**Point defects in crystals that contain nitrogen: distance to the site's neighbours, maximum gap near the Fermi level and maximum atomic spin moment**

Let's start with the table. It has 12 point defects in crystals that contain nitrogen, and the distance to the site's neighbours, maximum gap near the Fermi level and maximum atomic spin moment for each come from calculations with PBE in VASP.

| crystal | crystal structure | defect | mean distance to neighbours (Å) | max. gap near the Fermi level (eV) | max. spin moment of an atom (μB) |
|---|---|---|---|---|---|
| Si4GeSnN8 | Pm | C-doped, cell of 28 atoms | 1.84 | 1.346 | 0.4 |
| AlGaB4N6 | P3m1 | Pb-doped, cell of 48 atoms | 2.10 | 1.026 | 0.3 |
| SiGeN2O | Cm | 16.7% Bi | 2.18 | 2.183 | 0.3 |
| Ga3InN4 | P-43m | Eu-doped, cell of 32 atoms | 2.24 | 0.549 | 6.1 |
| Sr2NCl | R-3m | In-doped, cell of 28 atoms | 2.37 | 0.745 | 0.2 |
| V3Sb3N8 | R3 | Ge-doped, cell of 28 atoms | 2.38 | 1.015 | 0.2 |
| TiHgN2 | P3m1 | Si-doped, cell of 36 atoms | 2.50 | 0.559 | 0.1 |
| BaSiN2 | Cmce | S-doped, cell of 32 atoms | 2.23 | 2.638 | 0.1 |
| SiC2N4 | Pn-3m | B-doped, cell of 28 atoms | 1.31 | 3.879 | 0.2 |
| SiGe5N8 | I-4 | 20% Ga | 1.90 | 1.758 | 0.1 |
| Si2GeN4 | Pm | 6.25% C | 1.83 | 2.283 | 0.4 |
| ScAl3N4 | Cm | Mg-doped, cell of 32 atoms | 2.05 | 3.299 | 0.2 |

A crystal with a larger maximum gap near the Fermi level here usually has a smaller distance to the site's neighbours, though it isn't a strict rule. Not every crystal fits, though. S-doped BaSiN2 has a maximum gap near the Fermi level of 2.638 eV against 1.346 eV for C-doped Si4GeSnN8, but its distance to the site's neighbours, at 2.23 Å, is larger than the 1.84 Å of C-doped Si4GeSnN8.